Calculated mean nearest-neighbour distance, work function, surface energy and density of states near the Fermi level of films with (010) faces

The following table contains the mean nearest-neighbour distance, work function, surface energy and density of states near the Fermi level of 13 films with (010) faces. None of the values are measured. They were obtained from calculations with PBEsol in the unnamed code.

```
crystal           crystal structure    film  mean nearest-neighbour distance (Å)  work function (eV)  surface energy (J/m²)  DOS within 0.2 eV of the Fermi level (states/eV per atom)
Ta2WMoN4(010)                    Cm   7.6 Å                                1.988                3.96                    1.4                                                        0.5
Ti3CrN4(010)                   C2/m   4.4 Å                                1.993                3.69                    2.9                                                        0.6
TaNbC2(010)                    R-3m   6.3 Å                                2.120                4.19                    3.5                                                        0.4
ZrHfTiN3(010)                  Imm2   8.9 Å                                2.126                2.41                    1.6                                                        0.5
Ti2SiC(010)                  Pmc2_1  14.1 Å                                2.178                4.30                    2.4                                                        0.5
Zr2HfN3(010)                   Immm   9.1 Å                                2.189                2.20                    1.7                                                        0.4
SiGe3SnPb2C(010)               Amm2  12.4 Å                                2.361                4.41                    0.8                                                        0.4
Pt2TeSe2S(010)                   Cm   7.6 Å                                2.410                5.06                    1.0                                                        0.6
FeCoNi(010)                    Imm2   7.0 Å                                2.426                4.75                    2.8                                                        1.2
Nb2AsP(010)                    Imm2   5.1 Å                                2.497                4.42                    2.8                                                        1.1
Al3Cu(010)                     C2/m   5.6 Å                                2.580                4.42                    1.2                                                        0.4
NbW2SiGe5(010)                   Cm   4.7 Å                                2.601                4.51                    1.9                                                        0.6
WMo(010)                       Pmm2   6.7 Å                                2.658                4.88                    3.4                                                        0.9
```

A larger work function usually goes together with a larger mean nearest-neighbour distance in this table. A case that does not fit is that of Ta2WMoN4(010) and Zr2HfN3(010). The work function is 3.96 eV for Ta2WMoN4(010) and 2.20 eV for Zr2HfN3(010), and the mean nearest-neighbour distance is 1.988 Å and 2.189 Å, so the crystal with the larger work function here has the smaller mean nearest-neighbour distance. In this set, WMo(010) stands at the top in mean nearest-neighbour distance, with 2.658 Å, and Ta2WMoN4(010) at the bottom, with 1.988 Å.